### Films that contain palladium, with calculated mean nearest-neighbour distance and surface energy

The table below lists the mean nearest-neighbour distance and surface energy of 10 films that contain palladium, all calculated with PET-MAD-S 1.6 in UPET 0.3.1.

```
crystal         crystal structure    film  mean nearest-neighbour distance (Å)  surface energy (J/m²)
PdPtSi2(010)               Pmc2_1  12.0 Å                                2.403                  2.028
Pd2SiGe(100)                 P2_1   9.9 Å                                2.461                  0.763
PdIr(10-11)                  R-3m   4.7 Å                                2.627                  2.225
PdSe(11-20)             NiAs type   3.8 Å                                2.501                  0.484
Pd2GeSn(100)               Pmn2_1   5.3 Å                                2.534                  1.091
PdSbTe(001)                 P2_13   6.6 Å                                2.663                  0.395
Hf4CdPd(100)                 C2/m  11.8 Å                                2.879                  2.781
LaPdRuSn2(100)              I-4m2   8.9 Å                                2.670                  1.043
PdSi(001)                    Pnma  12.3 Å                                2.432                  1.615
ZnPd(101)                  P4/mmm  17.7 Å                                2.607                  1.245
```

Comparing the mean nearest-neighbour distance with the surface energy across the table reveals no consistent pattern. The surface energies range from 0.395 J/m² for PdSbTe(001) to 2.781 J/m² for Hf4CdPd(100).